### Longitudinal speed of sound, transverse speed of sound and volume per atom of crystals that contain indium

The values in the table are computed ones: the longitudinal speed of sound, transverse speed of sound and volume per atom of 10 crystals that contain indium, from PET-OMat-S runs in UPET 0.3.1.

| crystal | longitudinal speed of sound (km/s) | transverse speed of sound (km/s) | volume per atom (Å³) |
|---|---|---|---|
| Al2GaIn5Sb2P6 (Fmm2) | 4.689 | 2.591 | 26.33 |
| AlInAs2 (P3m1) | 4.579 | 2.585 | 26.45 |
| Al4InSb5 (R3m) | 4.222 | 2.384 | 31.41 |
| InNiCu2 (P4/mmm) | 4.574 | 2.227 | 13.75 |
| AlGaInSb3 (Imm2) | 3.835 | 2.156 | 32.18 |
| In4BSb5 (Cm) | 3.616 | 1.997 | 32.09 |
| GaInCd4Ag2Se8 (Amm2) | 3.491 | 1.698 | 28.63 |
| ZnInAgTe3 (Cm) | 3.179 | 1.605 | 33.21 |
| In2Pt (antifluorite) | 3.344 | 1.471 | 22.54 |
| AlGaInTe2S2 (Pm) | 2.786 | 1.420 | 28.23 |

A higher transverse speed of sound is usually found in the crystals with a higher longitudinal speed of sound, although not in every case. The tendency does not hold for InNiCu2 and Al4InSb5. The longitudinal speed of sound of InNiCu2 is higher, 4.574 km/s compared with 4.222 km/s, but its transverse speed of sound, 2.227 km/s, is lower than that of Al4InSb5, 2.384 km/s. The transverse speed of sound spans the range from 1.420 km/s for AlGaInTe2S2 to 2.591 km/s for Al2GaIn5Sb2P6. Of the crystals in the table, 4 contain antimony. Their mean transverse speed of sound is 2.282 km/s, while the others have a mean of 1.834 km/s.